Computed minimum direct gap and ionisation energy for films with (001) faces

For 12 films with (001) faces, the minimum direct gap and ionisation energy were calculated with PBEsol, using Quantum ESPRESSO, and are collected in the table.

```
crystal         crystal structure                    film  minimum direct gap (eV)  ionisation energy (eV)
YN(001)                 rock salt                   7.3 Å                    0.230                     3.2
PbSe(001)               rock salt                   9.3 Å                    0.682                     4.5
ScInN2(001)              I4_1/amd                   6.8 Å                    0.727                     3.9
Cu2S(001)                P4_32_12                  10.4 Å                    1.113                     4.6
TiO2(001)                    Pbcn                   4.9 Å                    2.543                     7.0
Rb2CaH4(001)                    –  15 Å, H at the surface                    3.009                     4.0
Zr2Hf3O10(001)                  –  8 Å, Zr at the surface                    3.068                     5.1
CaO(001)                rock salt                  14.3 Å                    3.077                     4.1
ScAlO3(001)                  Pnma                   4.9 Å                    3.415                     6.2
CsI(001)                rock salt                   7.6 Å                    4.007                     5.5
BeO(001)                 P4_2/mnm                   5.4 Å                    5.373                     7.1
NaClO4(001)                  Cmcm                  14.2 Å                    5.965                     7.6
```

Crystals with a higher ionisation energy mostly have a larger minimum direct gap as well. One exception is given by TiO2(001) and CaO(001), with values of ionisation energy of 7.0 eV and 4.1 eV and values of minimum direct gap of 2.543 eV and 3.077 eV. Here the crystal with the higher ionisation energy, TiO2(001), has the smaller minimum direct gap. NaClO4(001) shows the highest ionisation energy of the table and YN(001) the lowest. Although the ionisation energy is almost equal for TiO2(001) (7.0 eV) and BeO(001) (7.1 eV), the minimum direct gap differs clearly, at 2.543 eV against 5.373 eV. The 6 crystals that contain oxygen have a mean ionisation energy of 6.2 eV, against 4.3 eV for the remaining crystals.